**Calculated ionisation energy, band gap and surface energy of films with (110) faces**

Here 10 films with (110) faces are set side by side by their ionisation energy, band gap and surface energy. Every value was computed with r2SCAN+rVV10 using the unnamed code.

| crystal | crystal structure | film | ionisation energy (eV) | band gap (eV) | surface energy (J/m²) |
|---|---|---|---|---|---|
| TiNiGe(110) | half-Heusler | 7.9 Å | 4.3 | 0.174 | 2.636 |
| ScN(110) | zinc blende | 8.6 Å | 3.7 | 1.699 | 1.889 |
| AlN(110) | zinc blende | 18.6 Å | 5.9 | 3.268 | 2.723 |
| CaF2(110) | fluorite | 9.4 Å | 7.0 | 6.426 | 0.858 |
| PbSe(110) | rock salt | 11.0 Å | 4.6 | 0.230 | 0.630 |
| TiO2(110) | Pbcn | 10.5 Å | 7.6 | 3.038 | 1.356 |
| YPtSb(110) | half-Heusler | 4.6 Å | 3.5 | 0.184 | 1.366 |
| HgZnTe2(110) | I-42d | 8.9 Å | 5.3 | 1.485 | 0.337 |
| YPO4(110) | I4_1/amd | 9.7 Å | 7.7 | 5.383 | 1.242 |
| LaNiBi(110) | half-Heusler | 11.7 Å | 3.5 | 0.184 | 1.145 |

At one end of the range stands CaF2(110), whose band gap of 6.426 eV is the largest here. At the other end is TiNiGe(110), with 0.174 eV. There is a general trend linking the two properties. Crystals whose ionisation energy is higher mostly have a band gap that is larger too. The comparison between PbSe(110) and ScN(110) breaks the pattern. The ionisation energy is 4.6 eV for PbSe(110) and 3.7 eV for ScN(110), but the band gap of PbSe(110), 0.230 eV, is smaller than the 1.699 eV found for ScN(110).